**Table of defect formation energy, maximum shift of a host atom and outward shift of the neighbours for oxygen vacancies**

This table collects calculated defect formation energy, maximum shift of a host atom and outward shift of the neighbours for 8 oxygen vacancies. All values come from SevenNet-l3i5 calculations carried out in SevenNet.

```json
[
  {"crystal": "HfO2", "crystal structure": "P4_2/nmc", "defect": "O vacancy, cell of 23 atoms", "defect formation energy (eV)": 6.52, "max. shift of a host atom (Å)": 0.093, "mean outward shift of neighbours (Å)": 0.0},
  {"crystal": "LiNbO2", "crystal structure": "P6_3/mmc", "defect": "O vacancy, cell of 31 atoms", "defect formation energy (eV)": 5.42, "max. shift of a host atom (Å)": 0.109, "mean outward shift of neighbours (Å)": 0.1},
  {"crystal": "LaYO3", "crystal structure": "P3m1", "defect": "O vacancy (12-fold site), cell of 29 atoms", "defect formation energy (eV)": 6.55, "max. shift of a host atom (Å)": 0.155, "mean outward shift of neighbours (Å)": 0.0},
  {"crystal": "GeSnO4", "crystal structure": "Cmmm", "defect": "O vacancy (next to 1 Ge and 2 Sn), cell of 23 atoms", "defect formation energy (eV)": 3.86, "max. shift of a host atom (Å)": 0.205, "mean outward shift of neighbours (Å)": -0.1},
  {"crystal": "SiO2", "crystal structure": "C2", "defect": "O vacancy (site 8 of 8), cell of 23 atoms", "defect formation energy (eV)": 5.73, "max. shift of a host atom (Å)": 0.270, "mean outward shift of neighbours (Å)": -0.1},
  {"crystal": "MgZn3O4", "crystal structure": "I-42m", "defect": "O vacancy, cell of 31 atoms", "defect formation energy (eV)": 4.50, "max. shift of a host atom (Å)": 0.274, "mean outward shift of neighbours (Å)": -0.2},
  {"crystal": "HfTiPb2O6", "crystal structure": "P4mm", "defect": "O vacancy (next to 1 Ti), cell of 39 atoms", "defect formation energy (eV)": 4.48, "max. shift of a host atom (Å)": 0.420, "mean outward shift of neighbours (Å)": 0.4},
  {"crystal": "CsLiH4SO5", "crystal structure": "Cm", "defect": "O vacancy (site 3 of 4), cell of 23 atoms", "defect formation energy (eV)": 3.73, "max. shift of a host atom (Å)": 0.957, "mean outward shift of neighbours (Å)": -0.8}
]
```

As a rule, though not without exceptions, the crystals whose maximum shift of a host atom is larger have the lower defect formation energy. One exception is the O vacancy in MgZn3O4: its maximum shift of a host atom of 0.274 Å is larger than the 0.205 Å of the O vacancy in GeSnO4, but its defect formation energy, 4.50 eV, is higher than that of the O vacancy in GeSnO4, 3.86 eV. The O vacancy in SiO2 and the O vacancy in MgZn3O4 have almost the same maximum shift of a host atom (0.270 Å and 0.274 Å), but their defect formation energies differ clearly: 5.73 eV against 4.50 eV.